I ran PET-MAD-S 1.6 calculations in UPET for 12 crystals that contain tungsten, and the table below gives the Young's modulus, Poisson's ratio and Debye temperature that came out of them. The mean atomic mass in the table is not a result of the calculations but follows directly from the formula.

```
crystal          structure  mean atomic mass (u)  Young's modulus (GPa)  Poisson's ratio  elastic Debye temperature (K)
TiWN2                 Pmm2                  64.9                 522.43            0.194                         685.17
NbWMoSi6              Fmm2                  60.1                 366.75            0.161                         636.57
Ta2WCN2               P3m1                  97.6                 497.38            0.205                         551.15
WSiGe                 Cmme                  94.9                 363.49            0.179                         504.93
WMoC                 I-4m2                  97.3                 365.57            0.295                         472.80
AgWO3     cubic perovskite                  67.9                 234.72            0.339                         444.37
TiVW2C2                 Pm                  81.8                 276.57            0.327                         442.71
W3P2N                  R32                 104.6                 325.52            0.296                         433.56
PtRu2W                Amm2                 145.3                 404.38            0.260                         421.36
AlWC2                 P3m1                  58.7                 123.80            0.370                         348.28
TiWBi2O8                C2                  64.8                 123.15            0.317                         336.23
NbW                   Cmmm                 138.4                 185.48            0.323                         295.20
```

- TiWN2 comes out with the highest Debye temperature in the table (685.17 K), and NbW with the lowest Debye temperature (295.20 K).
- The Debye temperature and the Young's modulus broadly go together here, so that a higher Debye temperature usually comes with a higher Young's modulus.
- An example that does not follow the pattern is WSiGe, whose Debye temperature of 504.93 K exceeds the 421.36 K of PtRu2W, while the Young's modulus of WSiGe (363.49 GPa) is lower than that of PtRu2W (404.38 GPa).